### Calculated refractive indices at 589 nm with excitons of crystals that contain fluorine

For this screening we calculated the refractive indices at 589 nm with excitons of 14 crystals that contain fluorine using HSE06+BSE as implemented in VASP, and the results are collected in the table. Before these calculations, all structures had been relaxed with HSE06. The mean atomic mass in the table is not a calculated result but follows directly from each formula.

```
crystal	mean atomic mass (u)	refractive index at 589 nm, with excitons
PbF2 (fluorite)	81.73	2.02
CaPb3F8 (Pm-3m)	67.81	1.94
InSbF6 (R-3)	43.82	1.83
CaPbF4 (P4/mmm)	53.88	1.81
InAsF6 (R-3)	37.97	1.79
InPF6 (R-3)	32.47	1.72
Ca3PbF8 (Pm-3m)	39.95	1.68
BaSnF6 (R-3m)	46.25	1.58
SrF2 (fluorite)	41.87	1.56
BaGeF6 (R-3m)	40.49	1.56
SrCaF4 (P4/nmm)	33.95	1.55
BaSiF6 (R-3m)	34.93	1.52
LiBF4 (Cmcm)	15.62	1.36
NaBF4 (Cmcm)	18.30	1.35
```

PbF2 stands out with the highest refractive index at 589 nm with excitons in the table (2.02), and NaBF4 has the lowest refractive index at 589 nm with excitons (1.35). The refractive index at 589 nm with excitons and the mean atomic mass follow each other fairly well. A higher refractive index at 589 nm with excitons usually means a higher mean atomic mass. Compare InPF6 with SrF2: the refractive index at 589 nm with excitons is higher for InPF6 (1.72 against 1.56), while the mean atomic mass is lower (32.47 u against 41.87 u). A clean group trend shows up in InPF6 1.72, InAsF6 1.79, InSbF6 1.83. As one element moves down its group, the refractive index at 589 nm with excitons goes up each time.